Survey of volume per atom, density and formation energy across crystals that contain mercury

Calculations with PBE in VASP 6.6.1 provided the volume per atom, density and formation energy of 15 crystals that contain mercury, which are presented in the following table. The mean atomic mass given in the table is not a calculated quantity. It follows directly from the chemical formula.

| crystal | mean atomic mass (u) | volume per atom (Å³) | density (g/cm³) | formation energy (eV/atom) |
|---|---|---|---|---|
| HgBi2O6 (P4_2/mnm) | 79.39 | 15.0 | 8.8 | −0.6458 |
| BeHgS2 (P4/mmm) | 68.43 | 17.9 | 6.3 | 0.0964 |
| Al5Hg (P2/m) | 55.92 | 18.0 | 5.2 | 0.0989 |
| Mn2Hg2N (Cmmm) | 105.01 | 18.0 | 9.7 | 0.5826 |
| AgHg (P2_13) | 154.23 | 21.1 | 12.1 | 0.0865 |
| ZnCu4HgSi2Se8 (C2) | 75.51 | 22.7 | 5.5 | −0.3318 |
| Ag3Hg3Sn2 (Pmm2) | 145.35 | 23.2 | 10.4 | 0.0890 |
| Cu2HgSiSe4 (I-4) | 83.96 | 23.5 | 5.9 | −0.2682 |
| Mg2Cd2HgS5 (P3m1) | 63.43 | 25.0 | 4.2 | −0.8396 |
| InHg3 (Pmmn) | 179.15 | 27.2 | 10.9 | −0.0027 |
| MgZnHg2Te2Se2 (Pmm2) | 113.00 | 31.0 | 6.1 | −0.4725 |
| ZnHg2Te2Se (I-4m2) | 133.46 | 32.3 | 6.9 | −0.2654 |
| K2HgSnCl6 (P4/mmm) | 61.02 | 32.4 | 3.1 | −1.2525 |
| CdHg2Te3 (Imm2) | 149.40 | 36.7 | 6.8 | −0.2577 |
| CsHgIBr2 (P4/mmm) | 124.04 | 39.5 | 5.2 | −1.0026 |

In the majority of cases, the crystals of higher density are also those of higher mean atomic mass. An exception is BeHgS2. Its density (6.3 g/cm³) is higher than that of CsHgIBr2 (5.2 g/cm³), yet its mean atomic mass, 68.43 u, is lower than the 124.04 u of CsHgIBr2. Of the two, CsHgIBr2 is less dense even though its atoms are heavier. The reason is the volume per atom, 39.5 Å³ for CsHgIBr2 and 17.9 Å³ for BeHgS2. With a density of 12.1 g/cm³, AgHg stands at the top of the set. K2HgSnCl6 stands at the bottom, with 3.1 g/cm³.